This table reports calculated band gap, electron affinity and ionisation energy for 7 sheets that contain iodine. The calculations used PBE in GPAW 26.7.0. The crystal structures had been relaxed beforehand with PBEsol.

```
crystal    band gap (eV)  electron affinity (eV)  ionisation energy (eV)
GeI2                 2.2                     3.3                     5.5
GeIBr                2.0                     3.6                     5.7
Ge2IBr3              2.1                     3.7                     5.8
CrI3                 1.4                     4.3                     5.6
ZrHfP2I2             1.2                     4.3                     5.5
ZrHfP2ICl            1.1                     4.4                     5.6
NiI2O8               1.0                     6.9                     7.8
```

For the majority of entries, a larger band gap is accompanied by a smaller electron affinity. Ge2IBr3 and GeIBr depart from this tendency. Ge2IBr3 has the larger band gap (2.1 eV against 2.0 eV), yet its electron affinity (3.7 eV) is larger than that of GeIBr (3.6 eV). With 2.2 eV, GeI2 shows the largest band gap of the crystals listed, whereas NiI2O8 shows the smallest band gap, 1.0 eV.